Crystals that contain tellurium: mean nearest-neighbour distance and density

Given below are mean nearest-neighbour distance and density of 11 crystals that contain tellurium, as calculated with PET-OMat-S using UPET. No calculation was needed for the mean atomic mass, which follows directly from the formula.

| crystal | structure | mean atomic mass (u) | mean nearest-neighbour distance (Å) | density (g/cm³) |
|---|---|---|---|---|
| Ga2Ag2TeS3 | C2 | 72.37 | 2.4262 | 4.952 |
| Cd2TeS | P-4m2 | 96.12 | 2.6712 | 5.151 |
| Cu2HgGeTe2S2 | Fmm2 | 89.95 | 2.4459 | 6.008 |
| ZnAgAuGeTe4 | P2 | 119.16 | 2.7020 | 6.339 |
| Zn3CdTeSe2S | Cmm2 | 78.27 | 2.4814 | 5.070 |
| Mg7CdTe2S6 | P3m1 | 45.63 | 2.5119 | 2.915 |
| CdPbTeS | P4/mmm | 119.82 | 2.9247 | 6.904 |
| Zn6WTeN8 | Pm | 50.99 | 1.9739 | 6.612 |
| ZnPb2Te2Se | P-3m1 | 135.66 | 3.0173 | 7.616 |
| Hf5TiTe6 | P-62m | 142.16 | 2.8704 | 10.140 |
| AsTe3 | R3m | 114.43 | 3.0025 | 6.521 |

- The largest mean nearest-neighbour distance is found for ZnPb2Te2Se (3.0173 Å), the smallest for Zn6WTeN8 (1.9739 Å).
- Where the mean nearest-neighbour distance is larger, the mean atomic mass is usually higher as well.
- Compare Mg7CdTe2S6 (mean nearest-neighbour distance 2.5119 Å, mean atomic mass 45.63 u) with Ga2Ag2TeS3 (mean nearest-neighbour distance 2.4262 Å, mean atomic mass 72.37 u). Mg7CdTe2S6 has the larger mean nearest-neighbour distance, yet the lower mean atomic mass.